Crystals of two elements: calculated effective hole mass and volume per atom

We report the effective hole mass and volume per atom of 8 crystals of two elements. Each value was calculated with PBE+D3, as implemented in CP2K.

\begin{tabular}{lrrr}
\hline
crystal & structure & hole mass (mₑ) & volume per atom (Å³) \\
\hline
AuI & P4\_2/ncm & 0.6 & 32.0 \\
CaF2 & fluorite & 2.0 & 13.9 \\
CaS & rock salt & 0.5 & 22.9 \\
CO2 & Fddd & 1.2 & 8.3 \\
GaTe & P-6m2 & 0.1 & 31.3 \\
SnS2 & CdI2 type & 0.6 & 23.2 \\
SiO2 & Fddd & 2.3 & 13.8 \\
LiI & rock salt & 0.8 & 26.5 \\
\hline
\end{tabular}

A larger volume per atom is, in most cases, accompanied by a smaller effective hole mass. The trend does not hold for LiI and CaS. Although the volume per atom of LiI is larger (26.5 Å³ compared with 22.9 Å³), its effective hole mass is larger, at 0.8 mₑ against 0.5 mₑ. AuI has the largest volume per atom in the table, and CO2 has the smallest volume per atom.